# Volume per atom, formation energy and density in crystals that contain sulfur from calculations

Here, 9 crystals that contain sulfur are listed with their volume per atom, formation energy and density. Each value was computed with PBE in CP2K 2026.2.

```
crystal      structure  volume per atom (Å³)  formation energy (eV/atom)  density (g/cm³)
LuVS4         I4_1/amd                 23.40                      -1.227              4.2
Li2SO           P6_3mc                 12.70                      -1.116              2.0
Ta3S4           P6_3/m                 19.14                      -1.031              8.3
AlGaS3              Cm                 19.53                      -0.821              3.3
TaNbS5          P2_1/m                 30.26                      -0.766              3.4
Na2Pt4Se3S3         Cm                 22.58                      -0.603              7.1
Pb6Se5S           P2/m                 29.90                      -0.590              7.7
Cd4TeSe2S         Amm2                 30.80                      -0.569              5.2
InS           wurtzite                 29.12                      -0.341              4.2
```

The columns for volume per atom and formation energy show a trend. The formation energy mostly increases as the volume per atom increases. One exception can be seen when LuVS4 is compared with Ta3S4. LuVS4 has the larger volume per atom, 23.40 Å³ against 19.14 Å³. But its formation energy is lower, -1.227 eV/atom against -1.031 eV/atom.

Densities from PBE are usually slightly too low. This is because its volumes are slightly larger than measured.